## Table of maximum zone-centre phonon frequency without LO shift and lattice parameter a for crystals with the rock-salt structure

For 8 crystals with the rock-salt structure, we calculated the maximum zone-centre phonon frequency without LO shift and lattice parameter a with r2SCAN+D3(BJ), running VASP. Here is what came out. We did not calculate the mean atomic mass. It is simply worked out from the formula.

| crystal | mean atomic mass (u) | max. phonon at Γ, no LO shift (cm⁻¹) | a (Å) |
|---|---|---|---|
| AgI | 117.39 | 66.13 | 6.07 |
| AgBr | 93.89 | 91.87 | 5.74 |
| CsCl | 84.18 | 108.57 | 6.95 |
| KI | 83.00 | 108.85 | 7.02 |
| AgCl | 71.66 | 128.61 | 5.50 |
| KF | 29.05 | 206.38 | 5.29 |
| SnC | 65.36 | 285.98 | 4.73 |
| SiC | 20.05 | 428.59 | 4.01 |

On the whole, the maximum zone-centre phonon frequency without LO shift goes down as the mean atomic mass goes up, although some crystals may not fit the trend. SnC and KF go against this. The mean atomic mass of SnC is higher (65.36 u versus 29.05 u), but its maximum zone-centre phonon frequency without LO shift, 285.98 cm⁻¹, is higher than the 206.38 cm⁻¹ of KF.